Listed below are 11 crystals of three elements together with their band gap and mean nearest-neighbour distance. Each value is the result of a PBEsol+U calculation performed in Quantum ESPRESSO.

| crystal | band gap (eV) | mean nearest-neighbour distance (Å) |
|---|---|---|
| TiSiO4 (F-43m) | 4.2 | 1.651 |
| Zr3SiO8 (P-43m) | 3.9 | 1.900 |
| MgZnO2 (Cmmm) | 2.3 | 1.951 |
| K2PdO2 (Immm) | 1.3 | 2.258 |
| GaCuO2 (R-3m) | 1.3 | 1.894 |
| Mg4ZnSe5 (I4/m) | 1.0 | 2.678 |
| InCuO2 (P6_3/mmc) | 0.6 | 1.927 |
| ZnHg3Se4 (Amm2) | 0.0 | 2.559 |
| ZnHgSe2 (P3m1) | 0.0 | 2.507 |
| CrRuO3 (R3c) | 0.0 | 1.967 |
| HgZnTe2 (P3m1) | 0.0 | 2.693 |

Of the crystals in the table, HgZnTe2 has the largest mean nearest-neighbour distance at 2.693 Å, and TiSiO4 the smallest at 1.651 Å. Across the table, the band gap tends to decrease as the mean nearest-neighbour distance increases, though not in every case. One departure from the trend concerns Mg4ZnSe5 and CrRuO3. With a mean nearest-neighbour distance of 2.678 Å, Mg4ZnSe5 lies above CrRuO3 at 1.967 Å, but its band gap, 1.0 eV, is larger than that of CrRuO3, 0.0 eV. MgZnO2 and CrRuO3 have nearly the same mean nearest-neighbour distance (1.951 Å and 1.967 Å), yet their band gaps differ clearly, at 2.3 eV and 0.0 eV.